We run VASP with rev-vdW-DF2 on 8 films with (11-20) faces and report their calculated ionisation energy, electron affinity and minimum direct gap in the table. A relaxation with PBE precedes these calculations and fixes the structures.

```json
[
  {"crystal": "SiGe2Sn(11-20)", "crystal structure": "R3m", "film": "4.2 Å, H-capped", "ionisation energy (eV)": 5.1, "electron affinity (eV)": 3.43, "minimum direct gap (eV)": 1.9},
  {"crystal": "Al5As4P(11-20)", "crystal structure": "R3m", "film": "8.0 Å", "ionisation energy (eV)": 5.6, "electron affinity (eV)": 4.39, "minimum direct gap (eV)": 1.5},
  {"crystal": "TaGaC2(11-20)", "crystal structure": "R3m", "film": "8.6 Å", "ionisation energy (eV)": 4.5, "electron affinity (eV)": 4.03, "minimum direct gap (eV)": 0.7},
  {"crystal": "In2CS(11-20)", "crystal structure": "R3m", "film": "7.7 Å", "ionisation energy (eV)": 5.1, "electron affinity (eV)": 4.64, "minimum direct gap (eV)": 0.6},
  {"crystal": "ZnSiN2(11-20)", "crystal structure": "R-3m", "film": "8.5 Å", "ionisation energy (eV)": 5.6, "electron affinity (eV)": 4.40, "minimum direct gap (eV)": 1.2},
  {"crystal": "Cd3SeS2(11-20)", "crystal structure": "P3m1", "film": "8.5 Å", "ionisation energy (eV)": 6.1, "electron affinity (eV)": 4.63, "minimum direct gap (eV)": 1.4},
  {"crystal": "ZnCd2Te3(11-20)", "crystal structure": "P3m1", "film": "9.2 Å", "ionisation energy (eV)": 5.5, "electron affinity (eV)": 4.13, "minimum direct gap (eV)": 1.3},
  {"crystal": "CaCuP(11-20)", "crystal structure": "P6_3/mmc", "film": "8.1 Å", "ionisation energy (eV)": 3.9, "electron affinity (eV)": 3.24, "minimum direct gap (eV)": 0.7}
]
```

The electron affinity ranges from 3.24 eV for CaCuP(11-20) to 4.64 eV for In2CS(11-20). Crystals with a higher ionisation energy mostly have a larger electron affinity as well. Al5As4P(11-20) and In2CS(11-20) run against this tendency: Al5As4P(11-20) has the higher ionisation energy of the two (5.6 eV against 5.1 eV), yet its electron affinity, 4.39 eV, is smaller than that of In2CS(11-20), 4.64 eV.